Effective hole mass, band gap and effective electron mass for a set of crystals of three elements

Calculations with AM05 in VASP 6.6.1 provided the effective hole mass, band gap and effective electron mass of the 14 crystals of three elements in the table. All crystal structures were relaxed beforehand with r2SCAN. The mean atomic mass is not a calculated result but follows directly from the chemical formula.

| crystal | structure | hole mass (mₑ) | band gap (eV) | electron mass (mₑ) | mean atomic mass (u) |
|---|---|---|---|---|---|
| Cd4Te3S | Cm | 0.159 | 0.37 | 0.06 | 108 |
| Ag2SiTe3 | Cmc2_1 | 0.500 | 0.45 | 0.08 | 104 |
| ZnCdSe2 | P-4m2 | 0.180 | 0.77 | 0.07 | 84 |
| AlIn5P6 | Cm | 0.169 | 0.92 | 0.08 | 66 |
| TlCu7O4 | C2/m | 0.546 | 0.62 | 0.20 | 59 |
| WSnO5 | C2 | 3.020 | 2.23 | 1.24 | 55 |
| InCu7O4 | C2/m | 1.401 | 0.38 | 0.19 | 52 |
| ScTaO4 | P2_1/c | 2.710 | 2.62 | 0.65 | 48 |
| K3SbS4 | I-43m | 1.587 | 2.26 | 0.55 | 46 |
| LiCu7O4 | C2/m | 0.473 | 0.87 | 2.17 | 43 |
| Al3AsP2 | P-4m2 | 0.328 | 1.28 | 0.31 | 36 |
| Li3SbS4 | I-43m | 0.742 | 1.89 | 1.04 | 34 |
| CaSeO4 | I4_1/a | 6.441 | 3.63 | 0.55 | 31 |
| CaMg3C8 | Immm | 1.378 | 1.93 | 0.46 | 17 |

For most pairs of crystals in the table, the one with the higher mean atomic mass has the smaller effective electron mass. One deviation concerns WSnO5 and Al3AsP2: with 55 u against 36 u, WSnO5 has the higher mean atomic mass, yet its effective electron mass, 1.24 mₑ, is larger than the 0.31 mₑ of Al3AsP2. The largest effective electron mass in the table is found for LiCu7O4, with 2.17 mₑ. The smallest effective electron mass is that of Cd4Te3S, with 0.06 mₑ. AM05 typically underestimates band gaps relative to measurement.